Minimum direct gap and electron affinity across a set of films with (010) faces

For this report, 6 films with (010) faces were studied. Their minimum direct gap and electron affinity, as calculated with PBE+D4 in CP2K 2026.2, are shown in the table. The crystal structures used here had been relaxed beforehand with a different method, PBE.

```
crystal,crystal structure,film,minimum direct gap (eV),electron affinity (eV)
BiSbO4(010),Cmmm,3.7 Å,0.78,5.6
Al4SbAsP2(010),Cm,6.1 Å,0.18,5.2
ZnCdHg2S4(010),Cm,10.3 Å,1.10,4.7
Al4InAs2P3(010),Cm,8.0 Å,1.52,4.2
GaCuAsCl(010),Cc,7.9 Å,1.26,3.6
BaS2(010),C2/c,7.2 Å,1.19,2.4
```

On the whole, the electron affinity tends to be smaller where the minimum direct gap is larger. Al4InAs2P3(010) departs from this tendency: its minimum direct gap is larger than that of BaS2(010) (1.52 eV against 1.19 eV), yet its electron affinity is larger (4.2 eV against 2.4 eV). The largest minimum direct gap is found for Al4InAs2P3(010) and the smallest for Al4SbAsP2(010), with values of 1.52 eV and 0.18 eV.